Here you find 12 point defects in crystals that contain gallium. For each of them, the maximum gap near the Fermi level, distance to the site's neighbours and change in volume per atom were calculated with r2SCAN+D3(BJ) in the unnamed code, and the table shows the results.

| crystal | crystal structure | defect | max. gap near the Fermi level (eV) | mean distance to neighbours (Å) | change in volume (%) |
|---|---|---|---|---|---|
| AlGaO3 | R-3 | 12.5% Zn | 4.46 | 2.026 | 1.23 |
| AlGa3O6 | R3 | Sn-doped, cell of 40 atoms | 3.63 | 2.130 | 2.91 |
| Al2Ga2SnO8 | C2/m | 2.5% Cl | 3.51 | 2.406 | 2.89 |
| Ga2SnI6 | R3 | Pb-doped, cell of 36 atoms | 2.27 | 3.267 | 0.40 |
| Al7GaP8 | Pm | S-doped, cell of 32 atoms | 2.05 | 2.419 | 0.01 |
| GaAlP2 | P-4m2 | Cd-doped, cell of 32 atoms | 1.81 | 2.498 | 1.18 |
| AlGa3P4 | P-4m2 | Si-doped, cell of 32 atoms | 1.46 | 2.384 | 0.54 |
| GaIn2Se3 | P1 | Cd-doped, cell of 36 atoms | 0.78 | 2.660 | 0.22 |
| Sc5GaN6 | P-3m1 | Hf-doped, cell of 48 atoms | 0.56 | 2.206 | 0.00 |
| Ga4Te3Se | P-3m1 | Bi-doped, cell of 48 atoms | 0.46 | 2.672 | -0.52 |
| GaS | P6_3/mmc | 6.25% C | 0.41 | 1.986 | -2.34 |
| Ga2SbAs | Pmm2 | 8.33% Sn | 0.31 | 2.595 | 0.93 |

As a tendency, a crystal with a larger maximum gap near the Fermi level also has a larger change in volume per atom. Not every pair fits. Take S-doped Al7GaP8 (maximum gap near the Fermi level 2.05 eV, change in volume per atom 0.01 %) and Ga2SbAs with 8.33% Sn (maximum gap near the Fermi level 0.31 eV, change in volume per atom 0.93 %): S-doped Al7GaP8 has the larger maximum gap near the Fermi level, yet its change in volume per atom is smaller. If you split the table into the 3 crystals that contain oxygen and the rest, the mean maximum gap near the Fermi level is 3.87 eV for the first group and 1.12 eV for the second. The maximum gap near the Fermi level ranges from 0.31 eV for Ga2SbAs with 8.33% Sn to 4.46 eV for AlGaO3 with 12.5% Zn.